## Data on maximum gap near the Fermi level and maximum atomic spin moment for point defects in crystals that contain tin

The table lists maximum gap near the Fermi level and maximum atomic spin moment for 6 point defects in crystals that contain tin, calculated with r2SCAN in GPAW 26.7.0.

| crystal | crystal structure | defect | max. gap near the Fermi level (eV) | max. spin moment of an atom (μB) |
|---|---|---|---|---|
| TiSnS4 | I-4 | Al-doped, cell of 30 atoms | 1.3 | 0.1 |
| SnS2 | I-42d | Bi-doped, cell of 30 atoms | 1.3 | 0.1 |
| Si3Ge2SnN8 | Pm | In-doped, cell of 28 atoms | 2.4 | 0.2 |
| MgSnP2S6 | – | Si-doped, sheet, cell of 30 atoms | 1.9 | 0.1 |
| SnSiO4 | P-42_1m | Si vacancy, cell of 23 atoms | 2.3 | 0.5 |
| BaSnO3 | cubic perovskite | 25% Au | 0.7 | 0.5 |

Of all entries, In-doped Si3Ge2SnN8 has the largest maximum gap near the Fermi level, 2.4 eV, and BaSnO3 with 25% Au the smallest maximum gap near the Fermi level, 0.7 eV. The data give no consistent trend of maximum atomic spin moment with maximum gap near the Fermi level.